Listed below are the calculated longitudinal speed of sound and Poisson's ratio of 13 elemental crystals. All values come from PBE calculations carried out in Quantum ESPRESSO.

```
crystal        longitudinal speed of sound (km/s)  Poisson's ratio
Au (fcc)                                      3.0            0.435
Pd (hcp)                                      4.3            0.401
Pt (fcc)                                      4.0            0.391
Co (Fd-3m)                                    6.0            0.310
Sc (fcc)                                      5.2            0.308
Tc (hcp)                                      6.6            0.297
Ni (fcc)                                      6.0            0.294
Re (fcc)                                      5.4            0.287
Pm (fcc)                                      3.1            0.251
Ru (fcc)                                      6.8            0.244
Si (P6_3/mmc)                                 8.6            0.217
C (diamond)                                  17.9            0.071
Be (hcp)                                     13.3            0.057
```

The highest Poisson's ratio in the table belongs to Au, at 0.435, and the lowest to Be, at 0.057. On the whole, a higher Poisson's ratio goes together with a lower longitudinal speed of sound in this table. The tendency does not hold for every pair. For Co, the Poisson's ratio is higher than for Pm (0.310 and 0.251), but the longitudinal speed of sound is higher (6.0 km/s and 3.1 km/s).